**Table of density and mean nearest-neighbour distance for crystals that contain oxygen**

The workflow computed density and mean nearest-neighbour distance for 11 crystals that contain oxygen. It used PET-OMAD-S as the method and UPET 0.3.1 as the program. The results are collected in the following table. Whether each crystal can be made is not determined by calculations of this kind. Some are known only on paper.

| crystal | density (g/cm³) | mean nearest-neighbour distance (Å) |
|---|---|---|
| AlWO4 (P2_1/c) | 7.49 | 1.9162 |
| HfSi2Ge4SnO16 (Cm) | 6.41 | 1.8644 |
| Sr2HfSnO6 (P4/mmm) | 6.96 | 2.2000 |
| YHO2 (Pmn2_1) | 4.50 | 1.4627 |
| IrWMoO9 (P4mm) | 6.30 | 1.8865 |
| BaSrTi2O6 (P4/mmm) | 5.69 | 2.1170 |
| LuY2ClO4 (P4/mmm) | 5.77 | 2.3233 |
| KSrHfBiO6 (F-43m) | 7.21 | 2.2231 |
| Ca4Sb2O (I4/mmm) | 4.02 | 2.6557 |
| Y2TaAsO8 (Cm) | 6.42 | 1.9414 |
| YNbO4 (Cmmm) | 5.19 | 2.0198 |

No clear tendency links the mean nearest-neighbour distance to the density in these data. Of the crystals in the table, 3 contain hafnium. Their mean density is 6.86 g/cm³. For the rest the mean is 5.67 g/cm³.